Crystals of space group C2/m compared by density of states near the Fermi level, mean nearest-neighbour distance and formation energy

Below are density of states near the Fermi level, mean nearest-neighbour distance and formation energy of 7 crystals of space group C2/m, calculated with BEEF-vdW using VASP 6.6.1.

```
crystal  DOS within 0.2 eV of the Fermi level (states/eV per atom)  mean nearest-neighbour distance (Å)  formation energy (eV/atom)
Al4NiCu                                                        0.4                                2.633                       -0.21
Al4CoCu                                                        0.3                                2.584                       -0.21
WP2                                                            0.3                                2.393                       -0.33
Al4CuRu                                                        0.2                                2.620                       -0.37
Al4CuRh                                                        0.3                                2.641                       -0.41
MoP2                                                           0.2                                2.398                       -0.46
VP2                                                            0.2                                2.374                       -0.59
```

Where the density of states near the Fermi level is higher, the formation energy is mostly higher as well. One exception is Al4CuRh. Its density of states near the Fermi level is higher than that of Al4CuRu (0.3 states/eV per atom vs 0.2 states/eV per atom), but its formation energy is lower (-0.41 eV/atom vs -0.37 eV/atom). Split the table: the 3 crystals that contain phosphorus average -0.46 eV/atom in formation energy, the others -0.30 eV/atom.